The table lists maximum gap near the Fermi level and outward shift of the neighbours for 12 point defects in crystals that contain sulfur, calculated with r2SCAN in VASP.

```
crystal	crystal structure	defect	max. gap near the Fermi level (eV)	mean outward shift of neighbours (Å)
Zn2TeS	R3m	Zn-on-Te antisite, cell of 28 atoms	0.8	-0.18
Zr2HfS6	P-3m1	S vacancy (next to 3 S and 4 Zr), cell of 35 atoms	1.0	-0.16
Zn6Te5S	P-4m2	Zn vacancy (site 2 of 3), cell of 23 atoms	1.5	-0.13
Cd3SeS2	Imm2	S-on-Se antisite, cell of 30 atoms	1.3	-0.09
Sn2SO3	R-3m	S-on-Sn antisite (6-fold site), cell of 24 atoms	2.2	0.00
MgSc2S4	spinel	Mg vacancy, cell of 27 atoms	2.1	0.03
Mg5ZnS6	C2/m	Mg vacancy (site 1 of 3), cell of 23 atoms	2.4	0.04
Mg3ZnS3O	Amm2	Mg-on-Zn antisite, cell of 32 atoms	2.9	0.06
NaYbS2	R-3m	Yb vacancy, cell of 27 atoms	2.8	0.06
Mg2ZnCdS4	R3m	Mg-on-Zn antisite, cell of 32 atoms	2.6	0.07
Li2S	antifluorite	Li vacancy, cell of 47 atoms	3.9	0.12
ZnCd3SeS3	R3m	Cd-on-Zn antisite, cell of 32 atoms	1.5	0.18
```

The Cd-on-Zn antisite in ZnCd3SeS3 has the largest outward shift of the neighbours at 0.18 Å. The Zn-on-Te antisite in Zn2TeS has the smallest outward shift of the neighbours at -0.18 Å. On the whole, outward shift of the neighbours follows maximum gap near the Fermi level: the larger the maximum gap near the Fermi level, the larger the outward shift of the neighbours, with exceptions. One exception: the maximum gap near the Fermi level of the Mg vacancy in Mg5ZnS6 is larger than that of the Cd-on-Zn antisite in ZnCd3SeS3, 2.4 eV against 1.5 eV, yet its outward shift of the neighbours, 0.04 Å, is smaller than 0.18 Å.